Using CP2K, PBE calculations were carried out for 10 point defects in crystals that contain aluminium. The table holds their calculated maximum atomic spin moment and maximum gap near the Fermi level. Before these calculations, the structures were relaxed with PBEsol.

| crystal | crystal structure | defect | max. spin moment of an atom (μB) | max. gap near the Fermi level (eV) |
|---|---|---|---|---|
| AlTlF4 | P4/mmm | 12.5% O | 0.724 | 2.7 |
| AlP | Imm2 | P vacancy, −1% biaxial strain in the (110) plane, cell of 31 atoms | 0.321 | 1.1 |
| ScAlCdO4 | R3m | Cd-on-Sc antisite, cell of 28 atoms | 0.150 | 1.9 |
| ScAl2In3N6 | Cm | N interstitial, cell of 37 atoms | 0.650 | 0.5 |
| Li2VAlO4 | Pmmn | Li-on-V antisite, cell of 32 atoms | 1.582 | 1.6 |
| GaAl3N4 | P-43m | C-doped, cell of 32 atoms | 0.473 | 2.7 |
| AlGaO3 | Cm | Ti-doped, cell of 30 atoms | 0.963 | 3.4 |
| AlAs | Cmc2_1 | As vacancy, −1% biaxial strain in the (10-10) plane, cell of 31 atoms | 0.230 | 0.5 |
| AlGa4InP6 | Cm | Ga-on-P antisite (site 2 of 6), cell of 24 atoms | 0.000 | 0.4 |
| Cr3AlCl4O4 | – | Cr vacancy (6-fold site), sheet, cell of 23 atoms | 2.699 | 0.3 |

Across the table, the maximum atomic spin moment ranged from 0.000 μB for the Ga-on-P antisite in AlGa4InP6 to 2.699 μB for the Cr vacancy in Cr3AlCl4O4. No clear relation between the maximum atomic spin moment and the maximum gap near the Fermi level appeared in this table. For the 4 entries that contain oxygen, the mean maximum atomic spin moment came to 1.349 μB. For the others it came to 0.400 μB.